Results for crystals of space group P3m1: formation energy, lattice parameter a and maximum atomic spin moment

This table contains formation energy, lattice parameter a and maximum atomic spin moment of 8 crystals of space group P3m1. The values come from rVV10 calculations run in the unnamed plane-wave code. The mean atomic mass is not a calculated result. It follows from the chemical formula.

```
crystal      formation energy (eV/atom)  a (Å)  max. spin moment of an atom (μB)  mean atomic mass (u)
VW3Te4Se4                         -0.25  3.482                             0.792                119.06
V2Sn2TeSeS6                       -0.57  3.615                             1.139                 61.52
Ti2CrSe2S4                        -1.07  3.470                             2.292                 48.21
PtReW2S8                          -0.49  3.275                             0.249                 83.79
Mn2PCl                            -0.24  3.898                             3.407                 44.08
Ti2VSe2S4                         -1.16  3.442                             1.022                 48.10
VGe2BiS5                          -0.51  3.847                             1.820                 62.83
Ti3ReTeS7                         -0.99  3.375                             0.152                 56.82
```

- Mn2PCl has the largest lattice parameter a, at 3.898 Å. PtReW2S8 has the smallest, at 3.275 Å.
- Lattice parameter a and maximum atomic spin moment tend to move together here. Crystals with a larger lattice parameter a mostly show a larger maximum atomic spin moment.
- Compared with Ti2CrSe2S4, V2Sn2TeSeS6 has a larger lattice parameter a (3.615 Å against 3.470 Å) but a smaller maximum atomic spin moment (1.139 μB against 2.292 μB), contrary to the tendency.
- The lattice parameter a of VW3Te4Se4 (3.482 Å) is close to that of Ti2CrSe2S4 (3.470 Å), while their maximum atomic spin moments are 0.792 μB and 2.292 μB.